The table lists Fermi velocity, density of states near the Fermi level, mean nearest-neighbour distance and formation energy for 7 crystals that contain indium. All values are calculated with r2SCAN in the unnamed code.

| crystal | mean Fermi velocity (×10⁵ m/s) | DOS within 0.2 eV of the Fermi level (states/eV per atom) | mean nearest-neighbour distance (Å) | formation energy (eV/atom) |
|---|---|---|---|---|
| TmInAu2 (Heusler) | 1.92 | 2.31 | 3.01 | -0.6604 |
| GaInSb2 (C2/m) | 10.60 | 0.36 | 2.91 | 0.0288 |
| InAgAu2 (I-4m2) | 11.54 | 0.28 | 2.91 | -0.1488 |
| InAg2Au (P-3m1) | 11.08 | 0.28 | 2.89 | 0.0077 |
| TmInCu2 (Heusler) | 1.30 | 2.23 | 2.84 | -0.2307 |
| InNi2Bi (P4mm) | 5.30 | 0.42 | 2.56 | 0.1694 |
| InCu2N (R-3m) | 5.77 | 0.50 | 2.25 | 0.5143 |

InCu2N tops the table in formation energy with 0.5143 eV/atom, and TmInAu2 comes last with -0.6604 eV/atom. Crystals with a higher formation energy mostly have a smaller mean nearest-neighbour distance. GaInSb2 and TmInCu2 go against this. GaInSb2 has the higher formation energy (0.0288 eV/atom against -0.2307 eV/atom) but a larger mean nearest-neighbour distance (2.91 Å against 2.84 Å). 3 crystals contain gold. Their mean formation energy is -0.2672 eV/atom, that of the others 0.1205 eV/atom.